# Crystals that contain nitrogen: density, mean nearest-neighbour distance, elastic constant C12 and elastic constant C11

Density, mean nearest-neighbour distance, elastic constant C12 and elastic constant C11, calculated with MACE-MPA-0 in MACE 0.3.16, for 8 crystals that contain nitrogen. Values are below.

```
crystal      structure  density (g/cm³)  mean nearest-neighbour distance (Å)  C12 (GPa)  C11 (GPa)
Al4SbAsN2         P3m1              4.1                                 2.19          9      68.27
Sc2AlGa3P5N       P31m              3.3                                 2.26         56      82.72
Al2In2Sb2PN       P3m1              4.7                                 2.35         48      86.16
HfWN2              P-6             14.1                                 2.09        266     293.74
Sc2Hf3C4N          R3m              9.1                                 2.29        113     423.74
TiMoN            I-4m2              7.2                                 2.09        174     439.36
Ti2Mo2CN3         P3m1              7.0                                 2.15        212     534.74
TaNb3N4          P-6m2              9.9                                 2.21        214     612.47
```

Sorting by elastic constant C11 roughly sorts by elastic constant C12 too. A higher elastic constant C11 mostly goes with a higher elastic constant C12. Compare TiMoN and HfWN2. TiMoN has the higher elastic constant C11, 439.36 GPa against 293.74 GPa. But its elastic constant C12 is lower, 174 GPa against 266 GPa. Elastic constant C11 runs from 68.27 GPa for Al4SbAsN2 up to 612.47 GPa for TaNb3N4. Average elastic constant C11: 79.05 GPa over the 3 crystals that contain aluminium, 460.81 GPa over all others. A calculation like this does not prove a crystal can be made. Some entries here are paper crystals only.